The table gives the minimum direct gap and density calculated for 15 crystals that contain potassium. The calculations were performed with CP2K at the PBE+D3(BJ) level. No calculation is involved in the mean atomic mass, which is fixed by the formula of each compound.

| crystal | minimum direct gap (eV) | density (g/cm³) | mean atomic mass (u) |
|---|---|---|---|
| K4AgAuBi2 (C2/m) | 1.3 | 5.3 | 110 |
| K2Te3 (Pnma) | 0.7 | 4.2 | 92 |
| KInSe2 (I-42d) | 1.3 | 4.1 | 78 |
| K3AuO (Pm-3m) | 0.5 | 3.9 | 66 |
| K3LiGe4 (Pnma) | 1.1 | 3.0 | 52 |
| KNa2CuO2 (I4mm) | 2.1 | 3.0 | 30 |
| K3IO (Pm-3m) | 1.1 | 2.9 | 52 |
| K2BaS2 (P-3m1) | 2.8 | 2.9 | 56 |
| K3Sb (Fm-3m) | 0.9 | 2.7 | 60 |
| KF (rock salt) | 6.1 | 2.5 | 29 |
| KNaO (half-Heusler) | 2.1 | 2.4 | 26 |
| K3Sb (P6_3/mmc) | 0.5 | 2.4 | 60 |
| K3BrCl2 (I4/mmm) | 4.7 | 2.3 | 45 |
| KNaCl2 (R-3m) | 5.1 | 2.1 | 33 |
| KCl (rock salt) | 5.2 | 2.0 | 37 |

On the whole, crystals with a higher density are found to have a higher mean atomic mass. A deviation is observed for KNa2CuO2 compared with K3Sb (P6_3/mmc). Its density is higher (3.0 g/cm³ against 2.4 g/cm³), but its mean atomic mass (30 u) is lower than that of K3Sb (P6_3/mmc) (60 u). Since the density is the mean atomic mass divided by the volume per atom, the heavier atoms of K3Sb (P6_3/mmc) are compensated by the room they occupy. With a volume per atom of 42.1 Å³ against 16.8 Å³ for KNa2CuO2, K3Sb (P6_3/mmc) is therefore the less dense of the two. When the crystals are grouped, the 3 that contain chlorine show a mean density of 2.1 g/cm³, while the remainder show 3.3 g/cm³.